### Calculated density of states near the Fermi level and change in volume per atom across point defects in crystals that contain scandium

For 14 point defects in crystals that contain scandium, the table gives the density of states near the Fermi level and change in volume per atom that VASP yields at the PBE level.

```
crystal,crystal structure,defect,DOS within 0.4 eV of the Fermi level (states/eV per atom),change in volume (%)
ScBSe3,I-4m2,"Si-doped, −1.5% biaxial strain in the (001) plane, cell of 25 atoms",0.16,2.402
ScHf2Nb,Pmm2,25% Na,1.05,1.165
ScIr2,cubic Laves,25% Pt,0.85,0.996
YbScSi2,Amm2,"12.5% Ga, +0.75% biaxial strain in the (100) plane",0.60,0.958
ScAl3,P4/mmm,"8.33% Ge, −1.5% biaxial strain in the (001) plane",0.35,0.819
ScTaMo4,F-43m,25% W,0.54,0.532
ScS,R-3m,"Cl-doped, +3% biaxial strain in the (111) plane, cell of 32 atoms",0.58,0.487
Sc3P2,P4/m,6.25% As,0.84,0.475
ScTiN2,Pmmn,"Mg-doped, cell of 32 atoms",0.26,0.427
ScOs2,P6_3/mmc,8.33% Zr,0.93,0.104
ScNbIr6B,F-43m,"Ta-doped, cell of 36 atoms",0.41,-0.005
Sc3InN,P4/mmm,"25% O, −0.5% biaxial strain in the (001) plane",0.51,-0.105
ScZr,P3m1,5% W,1.36,-1.394
ScVC2,R-3m,25% Ti,0.30,-2.500
```

The change in volume per atom ranges from -2.500 % for ScVC2 with 25% Ti to 2.402 % for Si-doped ScBSe3. We find no clear link between the density of states near the Fermi level and the change in volume per atom in this set.